Computed maximum gap near the Fermi level, defect formation energy, outward shift of the neighbours and maximum shift of a host atom of point defects in crystals that contain selenium

For 9 point defects in crystals that contain selenium we calculated the maximum gap near the Fermi level, defect formation energy, outward shift of the neighbours and maximum shift of a host atom with r2SCAN in the unnamed code, and the results are gathered in the table below.

```
crystal      crystal structure                                                       defect  max. gap near the Fermi level (eV)  defect formation energy (eV)  mean outward shift of neighbours (Å)  max. shift of a host atom (Å)
ZnSe                       R3m                   Se vacancy (site 2 of 4), cell of 31 atoms                                1.59                          3.99                                −0.251                          0.683
Mg2Zn4Te5Se               P3m1                   Te vacancy (site 4 of 5), cell of 35 atoms                                1.42                          3.50                                −0.087                          1.136
Li2ZnSeO                P4/mmm                          Zn-on-Li antisite, cell of 40 atoms                                0.89                          2.43                                −0.025                          0.116
ZnGaAgSe3                   Cm                          Zn-on-Ga antisite, cell of 36 atoms                                0.70                          0.35                                 0.021                          0.075
AlGaCu2Se4                 I-4                          Ga-on-Al antisite, cell of 40 atoms                                0.89                          0.71                                 0.022                          0.024
ZnCd3Te2Se2               P3m1  Cd-on-Se antisite (next to 1 Cd and 3 Zn), cell of 32 atoms                                0.30                          3.48                                 0.148                          0.183
Ga2HgSe4                   I-4            Hg-on-Ga antisite (site 1 of 2), cell of 35 atoms                                1.24                          2.35                                 0.218                          0.235
Zn4Te2SeS                   Cm                           Te-on-S antisite, cell of 32 atoms                                1.72                          0.80                                 0.225                          0.237
Zn5CdTeSe5                  Cm            Te-on-Zn antisite (site 2 of 5), cell of 36 atoms                                0.72                          3.57                                 0.286                          0.572
```

There is a general tendency for the defect formation energy to be higher in crystals whose maximum shift of a host atom is larger, with some exceptions. The Te-on-S antisite in Zn4Te2SeS and the Zn-on-Li antisite in Li2ZnSeO break the pattern: the Te-on-S antisite in Zn4Te2SeS has the larger maximum shift of a host atom of the two (0.237 Å versus 0.116 Å), and still its defect formation energy (0.80 eV) is lower than that of the Zn-on-Li antisite in Li2ZnSeO (2.43 eV). The Te vacancy in Mg2Zn4Te5Se shows the largest maximum shift of a host atom in this set, 1.136 Å, and the Ga-on-Al antisite in AlGaCu2Se4 the smallest, 0.024 Å. These energies describe neutral defects, where atoms are exchanged with the pure elements.